Calculated values of the mean nearest-neighbour distance and surface energy are reported for 14 films with (11-20) faces. UPET was used throughout, with PET-OMAD-S as the method.

| crystal | crystal structure | film | mean nearest-neighbour distance (Å) | surface energy (J/m²) |
|---|---|---|---|---|
| AlCdAsSe(11-20) | R3m | 8.2 Å | 2.461 | 0.505 |
| Ga5As3P2(11-20) | R3m | 8.0 Å | 2.384 | 0.710 |
| AlIn4As5(11-20) | R3m | 6.5 Å | 2.575 | 0.579 |
| NaSbO3(11-20) | R-3 | 8.0 Å | 2.022 | 1.080 |
| GaInAsP(11-20) | R3m | 8.3 Å | 2.429 | 0.551 |
| Sn3Te2Se(11-20) | P-3m1 | 8.9 Å | 2.872 | 0.297 |
| HgCdTe2(11-20) | P3m1 | 9.1 Å | 2.764 | 0.179 |
| ScAlN2(11-20) | R3m | 6.6 Å | 1.894 | 1.531 |
| Al4GaP5(11-20) | R3m | 5.8 Å | 2.334 | 1.041 |
| Al3InBAs5(11-20) | R3m | 7.9 Å | 2.346 | 0.529 |
| Ge3C(11-20) | P6_3mc | 7.3 Å | 2.074 | 0.700 |
| GeTe(11-20) | R3m | 12.5 Å | 2.793 | 0.342 |
| TaNbN2(11-20) | P-6m2 | 5.8 Å | 2.088 | 2.897 |
| GaIn4Sb5(11-20) | R3m | 6.8 Å | 2.767 | 0.437 |

The lowest surface energy is obtained for HgCdTe2(11-20), with 0.179 J/m², and the highest for TaNbN2(11-20), with 2.897 J/m². A larger mean nearest-neighbour distance is generally accompanied by a lower surface energy, although the trend is not strict.

Contrary to this tendency, AlIn4As5(11-20) has a larger mean nearest-neighbour distance than Al3InBAs5(11-20) (2.575 Å against 2.346 Å), while its surface energy is higher (0.579 J/m² against 0.529 J/m²). A similar mean nearest-neighbour distance does not imply a similar surface energy, as shown by Ge3C(11-20) (2.074 Å, 0.700 J/m²) and TaNbN2(11-20) (2.088 Å, 2.897 J/m²).